# Crystals of space group P3m1: maximum zone-centre phonon frequency without LO shift, elastic constant C13, elastic constant C12 and volume per atom

For 10 crystals of space group P3m1, maximum zone-centre phonon frequency without LO shift, elastic constant C13, elastic constant C12 and volume per atom were computed with UPET at the PET-OMAD-S level and are collected below.

| crystal | max. phonon at Γ, no LO shift (cm⁻¹) | C13 (GPa) | C12 (GPa) | volume per atom (Å³) |
|---|---|---|---|---|
| Zn4Te3Se | 217.56 | 27.31 | 37.63 | 26.601 |
| Ge4SnPb | 247.57 | 28.76 | 33.40 | 27.641 |
| Al2GaSbAs2 | 354.53 | 31.47 | 36.15 | 24.868 |
| In3SbP2 | 310.16 | 32.14 | 37.50 | 28.220 |
| AlGa2BAs4 | 595.45 | 36.51 | 50.74 | 20.431 |
| AuGe2SbTe5 | 168.35 | 48.72 | 64.92 | 26.486 |
| AlCuAg | 344.33 | 66.29 | 87.42 | 14.568 |
| AlWAsC | 591.83 | 99.04 | 175.45 | 16.057 |
| Zr2Ta2CN | 609.70 | 112.57 | 95.18 | 14.669 |
| Nb2WCN2 | 708.75 | 171.41 | 184.17 | 10.588 |

Where the volume per atom is larger, the elastic constant C12 is usually lower. This does not hold for Zn4Te3Se and Al2GaSbAs2: Zn4Te3Se has the larger volume per atom (26.601 Å³ against 24.868 Å³), but its elastic constant C12 is higher (37.63 GPa against 36.15 GPa). We find the smallest volume per atom for Nb2WCN2, 10.588 Å³, and the largest for In3SbP2, 28.220 Å³. On average, volume per atom is 13.771 Å³ for the 3 crystals that contain carbon and 24.116 Å³ for the rest.